Maximum atomic spin moment and density of states near the Fermi level for films with (001) faces

We calculated the maximum atomic spin moment and density of states near the Fermi level of 16 films with (001) faces. The method was PBE, and the program was Quantum ESPRESSO 7.5. The results are in the table.

```json
[
  {"crystal": "Ti3Se2O4(001)", "crystal structure": "–", "film": "9 Å, Se at the surface", "max. spin moment of an atom (μB)": 0.3, "DOS within 0.2 eV of the Fermi level (states/eV per atom)": 0.43},
  {"crystal": "VO2(001)", "crystal structure": "C2/m", "film": "18.5 Å", "max. spin moment of an atom (μB)": 0.9, "DOS within 0.2 eV of the Fermi level (states/eV per atom)": 0.43},
  {"crystal": "MgNiO2(001)", "crystal structure": "–", "film": "8 Å, Mg at the surface", "max. spin moment of an atom (μB)": 1.5, "DOS within 0.2 eV of the Fermi level (states/eV per atom)": 0.14},
  {"crystal": "FeGe(001)", "crystal structure": "P2_13", "film": "7.0 Å", "max. spin moment of an atom (μB)": 2.1, "DOS within 0.2 eV of the Fermi level (states/eV per atom)": 0.79},
  {"crystal": "Ti2Fe(001)", "crystal structure": "–", "film": "12 Å, Fe at the surface", "max. spin moment of an atom (μB)": 2.5, "DOS within 0.2 eV of the Fermi level (states/eV per atom)": 1.73},
  {"crystal": "SrCdFeO4(001)", "crystal structure": "–", "film": "12 Å, Cd at the surface", "max. spin moment of an atom (μB)": 2.6, "DOS within 0.2 eV of the Fermi level (states/eV per atom)": 0.24},
  {"crystal": "Ti2FeS4(001)", "crystal structure": "C2/m", "film": "10.5 Å", "max. spin moment of an atom (μB)": 2.7, "DOS within 0.2 eV of the Fermi level (states/eV per atom)": 0.79},
  {"crystal": "MnSi(001)", "crystal structure": "P2_13", "film": "4.5 Å", "max. spin moment of an atom (μB)": 2.7, "DOS within 0.2 eV of the Fermi level (states/eV per atom)": 0.63},
  {"crystal": "Fe(001)", "crystal structure": "–", "film": "9 Å, Fe at the surface", "max. spin moment of an atom (μB)": 2.8, "DOS within 0.2 eV of the Fermi level (states/eV per atom)": 1.00},
  {"crystal": "Fe2Co3(001)", "crystal structure": "I4/mmm", "film": "21.2 Å", "max. spin moment of an atom (μB)": 2.8, "DOS within 0.2 eV of the Fermi level (states/eV per atom)": 0.72},
  {"crystal": "Fe2Ru(001)", "crystal structure": "Fmmm", "film": "6.2 Å", "max. spin moment of an atom (μB)": 2.9, "DOS within 0.2 eV of the Fermi level (states/eV per atom)": 1.39},
  {"crystal": "Fe4Ni(001)", "crystal structure": "I4/mmm", "film": "21.3 Å", "max. spin moment of an atom (μB)": 2.9, "DOS within 0.2 eV of the Fermi level (states/eV per atom)": 0.99},
  {"crystal": "Fe2NiO3(001)", "crystal structure": "–", "film": "13 Å, Fe at the surface", "max. spin moment of an atom (μB)": 3.4, "DOS within 0.2 eV of the Fermi level (states/eV per atom)": 0.72},
  {"crystal": "MnTe2(001)", "crystal structure": "Pa-3", "film": "13.4 Å", "max. spin moment of an atom (μB)": 3.7, "DOS within 0.2 eV of the Fermi level (states/eV per atom)": 0.62},
  {"crystal": "CrTe(001)", "crystal structure": "rock salt", "film": "11.4 Å", "max. spin moment of an atom (μB)": 3.8, "DOS within 0.2 eV of the Fermi level (states/eV per atom)": 0.53},
  {"crystal": "MnS(001)", "crystal structure": "rock salt", "film": "15.3 Å", "max. spin moment of an atom (μB)": 4.1, "DOS within 0.2 eV of the Fermi level (states/eV per atom)": 0.51}
]
```

Of all the crystals, Ti2Fe(001) reached the highest density of states near the Fermi level: 1.73 states/eV per atom. MgNiO2(001) had the lowest density of states near the Fermi level: 0.14 states/eV per atom. No clear pattern connected maximum atomic spin moment with density of states near the Fermi level among these crystals. The 5 crystals that contain oxygen had a mean density of states near the Fermi level of 0.39 states/eV per atom. The others averaged 0.88 states/eV per atom.